### Results for crystals that contain sulfur: band gap, maximum zone-centre phonon frequency without LO shift and density

Calculated band gap, maximum zone-centre phonon frequency without LO shift and density for 8 crystals that contain sulfur are tabulated here. Method: PBE, program: the unnamed code. Unlike the other columns, the mean atomic mass needs no calculation: the formula fixes it.

| crystal | structure | mean atomic mass (u) | band gap (eV) | max. phonon at Γ, no LO shift (cm⁻¹) | density (g/cm³) |
|---|---|---|---|---|---|
| VCu3S4 | P-43m | 46 | 1.02 | 436 | 3.8 |
| Zn3CdS4 | P3m1 | 55 | 1.50 | 326 | 4.2 |
| Hf3TiS8 | Pmm2 | 70 | 0.77 | 382 | 4.4 |
| Cd5Te2S3 | R3m | 91 | 0.00 | 271 | 5.1 |
| Cd3Sn3Se5S | P3m1 | 93 | 0.56 | 209 | 4.7 |
| Cd2PbSe2S | P-3m1 | 104 | 0.23 | 200 | 7.0 |
| SnPbTeS | R3m | 121 | 0.29 | 160 | 6.7 |
| Pb4SeS3 | Cmmm | 125 | 0.42 | 210 | 7.5 |

Zn3CdS4 has the largest band gap (1.50 eV), Cd5Te2S3 the smallest (0.00 eV). The density tends to fall as the band gap rises, with some exceptions. Not every pair follows this. For Pb4SeS3 the band gap is 0.42 eV, for Cd5Te2S3 it is 0.00 eV, yet the density of Pb4SeS3, at 7.5 g/cm³, is higher than the 5.1 g/cm³ of Cd5Te2S3.